All of the numbers in the following table come from calculations with PBEsol, run in VASP. They give the maximum atomic spin moment and defect formation energy of 8 sulfur vacancies.

```
crystal     crystal structure                                            defect  max. spin moment of an atom (μB)  defect formation energy (eV)
K3NaS2O8                P-3m1                       S vacancy, cell of 27 atoms                             1.351                         13.84
NiS2                     Pa-3                       S vacancy, cell of 23 atoms                             0.403                          0.58
Na6S2ClO8F              Fm-3m                       S vacancy, cell of 35 atoms                             1.225                         14.28
CrAgS2                    R3m         S vacancy (6-fold site), cell of 27 atoms                             2.902                          2.06
GaMo4S8                 F-43m         S vacancy (3-fold site), cell of 25 atoms                             0.004                          4.01
MnS2                     Pa-3                       S vacancy, cell of 23 atoms                             1.581                          2.41
Ga2NiS4                     –  S vacancy (4-fold site), sheet, cell of 27 atoms                             0.942                          1.17
CrCuS2                    R3m         S vacancy (6-fold site), cell of 27 atoms                             2.868                          2.43
```

Knowing the defect formation energy of a crystal in this table does not tell us much about its maximum atomic spin moment, since the two show no clear relation here. The defect energies shown are for neutral defects, with atoms exchanged with the pure elements.